**Computed volume per atom, maximum zone-centre phonon frequency without LO shift and minimum optical phonon frequency for crystals that contain arsenic**

Calculations with revPBE in SIESTA have now been completed for 12 crystals that contain arsenic, and the table presents the resulting volume per atom, maximum zone-centre phonon frequency without LO shift and minimum optical phonon frequency.

```
crystal            volume per atom (Å³)  max. phonon at Γ, no LO shift (cm⁻¹)  min. optical phonon at Γ (cm⁻¹)
CsHg4As3 (P4/mmm)                28.232                                 137.1                            18.63
LiCrAsBr (P3m1)                  20.498                                 304.9                            81.94
HgAs2O6 (P-31m)                  12.405                                 666.9                            87.10
GaInSbAs (R3m)                   31.405                                 209.3                            43.23
Al3As2P (P3m1)                   23.100                                 420.5                            70.62
ZnSnAs2 (I-42d)                  27.786                                 215.6                            55.00
Al3Sb2As (Imm2)                  28.413                                 331.4                            67.90
CsCd4As3 (P4/mmm)                29.122                                 178.1                            38.14
LiCrAsI (P3m1)                   22.979                                 319.2                            79.80
MgSnAs2 (P3m1)                   29.993                                 313.4                            55.25
AlAs (wurtzite)                  24.119                                 348.5                            74.01
MnAs2O6 (P-31m)                  11.207                                 655.5                           145.03
```

- The largest volume per atom in the table belongs to GaInSbAs (31.405 Å³), the smallest to MnAs2O6 (11.207 Å³).
- A larger volume per atom is, for the most part, accompanied by a lower minimum optical phonon frequency.
- This does not hold for MgSnAs2 and CsHg4As3. The volume per atom is 29.993 Å³ for MgSnAs2 and 28.232 Å³ for CsHg4As3, while the minimum optical phonon frequency is 55.25 cm⁻¹ and 18.63 cm⁻¹, so the minimum optical phonon frequency of MgSnAs2 is higher.